This table lists the maximum shift of a host atom, defect formation energy and outward shift of the neighbours of 9 point defects in crystals that contain titanium. We calculate all values with MACE-MPA-0+D3(BJ) in MACE 0.3.16.

```
crystal,crystal structure,defect,max. shift of a host atom (Å),defect formation energy (eV),mean outward shift of neighbours (Å)
Hf3TiSe4S4,P3m1,"S-on-Se antisite (site 1 of 4), cell of 48 atoms",0.02,-0.52,-0.02
ZrHfTi2O8,Cm,"Ti vacancy (site 1 of 2), cell of 35 atoms",0.37,14.21,0.14
ZrTi3O8,Cmmm,"Ti vacancy (site 2 of 2), cell of 23 atoms",0.25,14.77,0.16
MgTi2CdO6,R3,"Ti vacancy (site 2 of 2), cell of 39 atoms",0.32,14.61,0.22
Ba2TiSnO6,Amm2,"O vacancy (next to 1 Sn and 1 Ti), cell of 39 atoms",0.21,4.06,0.10
HfTiO4,P2_1,"O vacancy (site 4 of 4), cell of 23 atoms",0.32,5.17,0.09
TiSi3O8,Cmmm,"O vacancy (site 1 of 3), cell of 23 atoms",0.16,6.49,0.05
CaTiSiO5,C2/c,"Ca vacancy, cell of 31 atoms",0.19,9.20,0.10
BaSrTi2O6,Cm,"Ti vacancy (site 1 of 2), cell of 29 atoms",0.25,14.15,0.12
```

The defect formation energy ranges from −0.52 eV for the S-on-Se antisite in Hf3TiSe4S4 to 14.77 eV for the Ti vacancy in ZrTi3O8. The data show a tendency for the outward shift of the neighbours to follow the defect formation energy, so crystals with a higher defect formation energy mostly show a larger outward shift of the neighbours. Compare the O vacancy in TiSi3O8 with the O vacancy in Ba2TiSnO6: the O vacancy in TiSi3O8 has a higher defect formation energy (6.49 eV against 4.06 eV), and still its outward shift of the neighbours is smaller (0.05 Å against 0.10 Å).